## Films with (11-20) faces that contain sulfur: ionisation energy, minimum direct gap and electron affinity

This entry recorded the ionisation energy, minimum direct gap and electron affinity of 8 films with (11-20) faces that contain sulfur. All values were calculated at the PBE+D3(BJ) level with VASP 6.6.1. The geometries used here came from an earlier relaxation with PBEsol.

```
crystal           crystal structure   film  ionisation energy (eV)  minimum direct gap (eV)  electron affinity (eV)
Na3LiS4(11-20)                P-6m2  4.3 Å                   3.873                    1.709                   2.166
NaBiS2(11-20)                  R-3m  8.0 Å                   4.742                    2.005                   2.896
GaCuTeS(11-20)                  R3m  6.0 Å                   4.891                    0.362                   4.591
Zn2SeS(11-20)                   R3m  5.8 Å                   5.781                    2.244                   3.602
Zn3BeSeS3(11-20)                R3m  9.4 Å                   5.867                    2.531                   3.364
Zn3SeS2(11-20)                 P3m1  3.9 Å                   5.933                    2.731                   3.203
MgZn2CdS4(11-20)               P3m1  9.8 Å                   6.147                    2.480                   3.667
CdZnS2(11-20)                  P3m1  3.9 Å                   6.212                    2.720                   3.492
```

The largest minimum direct gap was calculated for Zn3SeS2(11-20), at 2.731 eV, and the smallest minimum direct gap for GaCuTeS(11-20), at 0.362 eV. The crystals with the larger minimum direct gap generally also had the higher ionisation energy. Not every crystal followed this tendency. Na3LiS4(11-20), with a minimum direct gap of 1.709 eV, had a larger minimum direct gap than GaCuTeS(11-20) (0.362 eV), yet its ionisation energy of 3.873 eV was lower than the 4.891 eV of GaCuTeS(11-20). Averaged over the 5 crystals that contain zinc, the minimum direct gap was 2.541 eV, and over the rest 1.359 eV.